Listed here are 8 sulfur-doped crystals that contain arsenic with their change in volume per atom, density of states near the Fermi level, substitution energy and distance to the site's neighbours, all calculated with PBEsol using VASP 6.6.1.

| crystal | crystal structure | defect | change in volume (%) | DOS within 0.4 eV of the Fermi level (states/eV per atom) | substitution energy (eV) | mean distance to neighbours (Å) |
|---|---|---|---|---|---|---|
| CdGeAsP | R3m | S-doped, cell of 28 atoms | -0.5 | 0.348 | -1.2 | 2.475 |
| AgAsPI | Pmm2 | S-doped, cell of 32 atoms | 2.4 | 0.310 | -0.9 | 1.983 |
| Zr2As3Se | P4mm | S-doped, cell of 24 atoms | -0.8 | 0.247 | -0.2 | 2.770 |
| ZnSiBiAs | R3m | S-doped, cell of 28 atoms | -0.1 | 0.133 | -0.4 | 2.397 |
| B3AsN2 | P3m1 | S-doped, cell of 24 atoms | -1.5 | 0.131 | -1.3 | 1.983 |
| In3AsPN | P3m1 | S-doped, cell of 24 atoms | 0.4 | 0.122 | -0.8 | 2.595 |
| Ga4Sb3As | P-43m | S-doped, cell of 32 atoms | 0.3 | 0.110 | 0.3 | 2.516 |
| Ga3AsPN | P3m1 | S-doped, cell of 24 atoms | -0.2 | 0.089 | -0.8 | 2.394 |

- Crystals with a larger distance to the site's neighbours tend to have a higher substitution energy as well.
- Compare S-doped CdGeAsP with S-doped Ga3AsPN: the distance to the site's neighbours is 2.475 Å for S-doped CdGeAsP and 2.394 Å for S-doped Ga3AsPN, so larger for S-doped CdGeAsP, whereas the substitution energy of S-doped CdGeAsP, -1.2 eV, is lower than that of S-doped Ga3AsPN, -0.8 eV.
- Of the crystals listed, S-doped Ga4Sb3As has the highest substitution energy (0.3 eV) and S-doped B3AsN2 the lowest substitution energy (-1.3 eV).

The defects are neutral, and their energies are for atoms exchanged with the pure elements.